Ionisation energy and band gap of films with (010) faces

The ionisation energy and band gap shown for these 9 films with (010) faces come from PBEsol+D3 calculations run in GPAW 26.7.0. The crystal structures were relaxed with PBEsol beforehand.

```
crystal,crystal structure,film,ionisation energy (eV),band gap (eV)
AlGaAsP(010),Pmc2_1,20.4 Å,5.2,0.9
SiGeO4(010),Cmmm,12.3 Å,7.8,2.3
MgGeAs2(010),Pna2_1,8.4 Å,5.2,1.1
SnSiO4(010),P2_1/c,4.6 Å,7.9,2.1
Al2BAs3(010),–,"11 Å, As at the surface",4.6,0.5
AlGa2In3As3P3(010),Cm,6.1 Å,5.2,0.4
AlGaInAs3(010),Imm2,8.2 Å,5.0,0.9
MgCd3Se2S2(010),Cm,10.5 Å,6.0,1.7
Ga5As3P2(010),Cm,5.9 Å,5.2,0.2
```

SnSiO4(010) has the highest ionisation energy in the table (7.9 eV). The lowest belongs to Al2BAs3(010) (4.6 eV). In most cases, a crystal with a higher ionisation energy also has a larger band gap.

AlGa2In3As3P3(010) has a higher ionisation energy than AlGaInAs3(010) (5.2 eV against 5.0 eV). Its band gap, at 0.4 eV, is nevertheless smaller than the 0.9 eV of AlGaInAs3(010). Averaged over the 6 crystals that contain arsenic, the ionisation energy is 5.1 eV, against 7.2 eV for the rest.